# Crystals of space group P-6m2: density of states near the Fermi level, formation energy and density

VASP 6.6.1 was used with PBE to calculate the density of states near the Fermi level, formation energy and density of the 9 crystals of space group P-6m2 tabulated below. Mean atomic mass depends only on the formula, so it is listed as given rather than computed. These calculations do not show whether all of these crystals can be made, and some of them exist only on paper.

| crystal | DOS within 0.2 eV of the Fermi level (states/eV per atom) | formation energy (eV/atom) | density (g/cm³) | mean atomic mass (u) |
|---|---|---|---|---|
| CoAu2Sn | 1.00 | 0.27 | 11.65 | 143 |
| Cu2BiSb | 0.42 | 0.06 | 9.09 | 114 |
| Hf4AlInC2 | 0.27 | -0.74 | 10.59 | 110 |
| InCo4Bi | 1.69 | 0.41 | 10.48 | 93 |
| BaSrZn2Ge2 | 0.36 | -0.50 | 5.18 | 83 |
| ZrTiInN | 0.52 | -1.06 | 6.90 | 67 |
| Na2NbAuO4 | 0.16 | -1.50 | 5.37 | 50 |
| RuBC | 0.74 | 0.52 | 7.61 | 41 |
| Sc4AlGeC2 | 0.43 | -0.58 | 3.64 | 38 |

CoAu2Sn has the highest density of all entries, at 11.65 g/cm³. At the other end is Sc4AlGeC2, with 3.64 g/cm³. In most cases, the entries with a higher mean atomic mass are also those with a higher density. BaSrZn2Ge2 and RuBC go against this tendency. The mean atomic mass of BaSrZn2Ge2 is higher (83 u compared with 41 u), but its density, at 5.18 g/cm³, is lower than the 7.61 g/cm³ of RuBC. A larger volume per atom explains why BaSrZn2Ge2 is less dense than RuBC despite its heavier atoms. The values are 26.765 Å³ for BaSrZn2Ge2 and 9.016 Å³ for RuBC.